Here are band gap and volume per atom for 13 crystals that contain bromine. Every value was calculated with PBEsol, using VASP.

\begin{tabular}{lrrr}
\hline
crystal & structure & band gap (eV) & volume per atom (Å³) \\
\hline
LaYBr3Cl3 & P3 & 3.5 & 26.674 \\
Cs2Ca2BrCl5 & Cmmm & 5.0 & 31.597 \\
Mg3Br4F2 & I4/mmm & 3.3 & 25.004 \\
K4Sb3Br3 & Cm & 0.0 & 35.991 \\
Rb12IBr10Cl & C2/m & 3.7 & 34.138 \\
Cs2CdPbBr5Cl & Pmmm & 0.6 & 36.228 \\
K2BrCl & C2/m & 4.5 & 32.808 \\
CsHfBr3 & P6\_3/mmc & 0.0 & 31.102 \\
YInAsBr3 & Pmmm & 0.0 & 30.151 \\
Na2PBrO8 & P3 & 0.0 & 26.963 \\
CaBr2 & rutile & 4.4 & 32.779 \\
CsPbBrCl2 & Pmn2\_1 & 3.0 & 34.009 \\
Na2Br3 & R-3c & 0.0 & 27.861 \\
\hline
\end{tabular}

There's no obvious connection between band gap and volume per atom in these numbers. The largest volume per atom in the table belongs to Cs2CdPbBr5Cl at 36.228 Å³, and the smallest to Mg3Br4F2 at 25.004 Å³.